# Mean nearest-neighbour distance and density of crystals of space group Pmma

Using VASP with PBEsol, we computed the mean nearest-neighbour distance and density of 10 crystals of space group Pmma. The table gives the values. The mean atomic mass in the table was taken from the formula, not calculated.

| crystal | mean nearest-neighbour distance (Å) | mean atomic mass (u) | density (g/cm³) |
|---|---|---|---|
| AgAu3Sn4 | 2.812 | 146.70 | 10.82 |
| CuAuSn2 | 2.669 | 124.48 | 10.10 |
| Pd2SiGe | 2.529 | 78.39 | 8.87 |
| BaSrRu2O6 | 2.100 | 52.31 | 7.08 |
| LaScAl4 | 2.858 | 48.63 | 4.07 |
| NbVN2 | 2.117 | 42.97 | 7.53 |
| CaHfAl2O6 | 1.935 | 36.85 | 6.25 |
| SiGeO4 | 1.645 | 27.45 | 2.41 |
| MgAl | 2.933 | 25.64 | 2.25 |
| MgBe | 2.533 | 16.66 | 1.89 |

As a tendency, a higher mean atomic mass went with a higher density in this table. Comparing BaSrRu2O6 with NbVN2 gave an exception. BaSrRu2O6 had a higher mean atomic mass, 52.31 u against 42.97 u, and still a density that was lower, 7.08 g/cm³ against 7.53 g/cm³. Although the atoms of BaSrRu2O6 were heavier, it was the less dense of the two, because they took up more room: 12.27 Å³ per atom against 9.47 Å³ for NbVN2. Of the crystals in the table, AgAu3Sn4 had the highest density (10.82 g/cm³) and MgBe the lowest density (1.89 g/cm³).